Listed below are 12 crystals that contain platinum together with their density and mean nearest-neighbour distance. These values were obtained from calculations with SCAN performed in VASP 6.6.1. The mean atomic mass given in the table was not a result of the calculations but followed directly from the chemical formula.

```
crystal       structure  mean atomic mass (u)  density (g/cm³)  mean nearest-neighbour distance (Å)
Ni2PtSi6          P-3m1                    53              6.4                               2.3331
Ag2PtF6           P-3m1                    58              7.7                               2.0769
Al2Ni5Pt           R-3m                    68              9.8                               2.3964
Al2Pt      antifluorite                    83              8.2                               2.5389
Nb2PtSi2           Immm                    87              9.6                               2.4773
K2PtI3Br           Amm2                   105              4.4                               2.7861
FePt             P4/mmm                   125             15.5                               2.6579
Y2Pt2GeSn         P-4m2                   127              9.3                               2.7982
CoPt               R-3m                   127             16.3                               2.6215
PtRu             P4/mmm                   148             17.7                               2.6810
LuPtSb     half-Heusler                   164             12.3                               2.7857
AgPt3        Cu3Au type                   173             19.0                               2.7786
```

The largest mean nearest-neighbour distance in the table was found for Y2Pt2GeSn (2.7982 Å), the smallest for Ag2PtF6 (2.0769 Å). A tendency was apparent for the mean atomic mass to be higher in crystals whose mean nearest-neighbour distance was larger. A comparison of K2PtI3Br and PtRu gave a contrary result: K2PtI3Br had a larger mean nearest-neighbour distance (2.7861 Å, against 2.6810 Å for PtRu), but its mean atomic mass was lower (105 u, against 148 u). The mean nearest-neighbour distance was almost equal for K2PtI3Br (2.7861 Å) and LuPtSb (2.7857 Å), whereas the mean atomic mass was 105 u for the former and 164 u for the latter.